Crystals of two elements: density, elastic constant C44, elastic constant C12 and Fermi velocity

Each row is one of 8 crystals of two elements, with its calculated density, elastic constant C44, elastic constant C12 and Fermi velocity. The method was PBEsol, and the program was VASP 6.6.1.

\begin{tabular}{lrrrrr}
\hline
crystal & structure & density (g/cm³) & C44 (GPa) & C12 (GPa) & mean Fermi velocity (×10⁵ m/s) \\
\hline
LaY & WC type & 5.76 & 16 & 18.77 & 2.751 \\
TiMo3 & P4/mmm & 9.13 & 77 & 156.81 & 5.923 \\
Li3Hg & Cu3Au type & 5.38 & 22 & 22.86 & 8.214 \\
Au3Sn & Fm-3m & 15.75 & 24 & 128.07 & 10.673 \\
ZrZn & CsCl type & 7.27 & 77 & 100.84 & 3.325 \\
Mn3Pd & Cu3Au type & 9.85 & 221 & 198.16 & 3.196 \\
Nb2B & CdI2 type & 7.59 & 17 & 133.45 & 3.896 \\
MnAg3 & Cu3Au type & 9.63 & 52 & 102.77 & 5.185 \\
\hline
\end{tabular}

At the top for Fermi velocity stands Au3Sn, with 10.673 ×10⁵ m/s. At the bottom stands LaY, with 2.751 ×10⁵ m/s. The Fermi velocity does not follow the density in any clear way.